## Comparing crystals that contain nitrogen by band gap and effective hole mass

Using revPBE in SIESTA, we calculated the band gap and effective hole mass of 11 crystals that contain nitrogen, and the results are collected in the table below. The crystal structures had already been relaxed with PBE before these calculations were made.

| crystal | structure | band gap (eV) | hole mass (mₑ) |
|---|---|---|---|
| Y2ScBN4 | Cm | 1.7 | 1.76 |
| Sc2AlIn2N5 | R3m | 1.8 | 0.69 |
| LaSc2In2N5 | R3m | 0.9 | 0.61 |
| AlGaInN3 | Cm | 1.3 | 0.50 |
| YSc4InN6 | C2 | 0.8 | 0.45 |
| Sc4AlIn2N7 | Imm2 | 1.1 | 0.45 |
| YSc2In2N5 | R3m | 1.3 | 0.43 |
| YSc4AlInN7 | Imm2 | 0.7 | 0.43 |
| Sc2AlN3 | C2/m | 0.5 | 0.42 |
| YSc4GaN6 | C2 | 0.5 | 0.40 |
| B6Sb5N | P31m | 0.5 | 0.32 |

For effective hole mass, Y2ScBN4 sits at the upper end of the table with 1.76 mₑ and B6Sb5N at the lower end with 0.32 mₑ. The band gap and the effective hole mass move together for most of these crystals, a larger band gap generally coming with a larger effective hole mass. The trend is not without exceptions. The band gap of YSc2In2N5 is larger than that of LaSc2In2N5, 1.3 eV compared with 0.9 eV, but the effective hole mass of YSc2In2N5 is smaller: 0.43 mₑ against 0.61 mₑ.